Below you will find 12 crystals of two elements. Their density, volume per atom and elastic constant C12 were computed with r2SCAN in the unnamed code.

| crystal | density (g/cm³) | volume per atom (Å³) | C12 (GPa) |
|---|---|---|---|
| TaN (rock salt) | 15.239 | 10.62 | 150.93 |
| NbMo (CsCl type) | 9.402 | 16.68 | 140.09 |
| PtSn (NiAs type) | 12.841 | 20.29 | 133.93 |
| PtAs (NiAs type) | 12.601 | 17.79 | 131.54 |
| ZnO (wurtzite) | 5.721 | 11.81 | 128.78 |
| PtSb (NiAs type) | 12.588 | 20.90 | 119.56 |
| CdO (wurtzite) | 6.562 | 16.25 | 110.98 |
| ZnS (rock salt) | 4.990 | 16.21 | 69.91 |
| InSb (zinc blende) | 5.576 | 35.23 | 33.50 |
| LuS (rock salt) | 8.928 | 19.25 | 26.53 |
| BaS (rock salt) | 4.242 | 33.15 | 17.61 |
| PbSe (rock salt) | 8.062 | 29.47 | 13.29 |

TaN comes out on top in elastic constant C12, at 150.93 GPa, while PbSe sits at the bottom with 13.29 GPa. Crystals with a higher elastic constant C12 tend to have a higher density as well, though not in every case. Not every pair follows this. For ZnS the elastic constant C12 is 69.91 GPa and the density is 4.990 g/cm³. For PbSe they are 13.29 GPa and 8.062 g/cm³. So the higher elastic constant C12 here comes with the lower density. Another exception is ZnO: it has a higher elastic constant C12 than LuS (128.78 GPa versus 26.53 GPa), but its density is lower (5.721 g/cm³ versus 8.928 g/cm³). Averaged over the 3 crystals that contain sulfur, the elastic constant C12 is 38.02 GPa, compared with 106.96 GPa for the rest.